### Elastic constant C12 and Poisson's ratio for a set of crystals that contain silver

The table below lists the elastic constant C12 and Poisson's ratio of 12 crystals that contain silver, as calculated with PET-OMAD-S in UPET 0.3.1. It should be kept in mind that the mean atomic mass depends only on the formula and is not a computed result.

```
crystal      structure  C12 (GPa)  Poisson's ratio  mean atomic mass (u)
Cs2InAgBr6       Fm-3m         18           0.3311                 96.79
AgI          rock salt         29           0.3674                117.39
Mg2AlAgTe4       I-42m         34           0.3374                 86.73
LiAg         CsCl type         46           0.3628                 57.41
Zn2InAgSe4       I-42m         49           0.3354                 83.67
BeAg2SnSe4       I-42m         50           0.3615                 82.42
Ag2Sb             R-3m         70           0.3818                112.50
Al3Ag       Cu3Au type         72           0.3374                 47.20
InAg2Au           P3m1         86           0.3845                131.88
Ag3As       Cu3Au type         88           0.3774                 99.63
CuAgPdSb          P3m1         90           0.4392                 99.90
TiZnAg2        Heusler        113           0.3743                 82.25
```

Crystals with a higher elastic constant C12 are generally found to have a higher Poisson's ratio as well, although the trend is not followed in every case. If Al3Ag is compared with AgI, the tendency is seen to be reversed. The elastic constant C12 of Al3Ag (72 GPa) is higher than that of AgI (29 GPa), whereas its Poisson's ratio (0.3374) is lower than that of AgI (0.3674). The Poisson's ratio ranges from 0.3311 for Cs2InAgBr6 to 0.4392 for CuAgPdSb.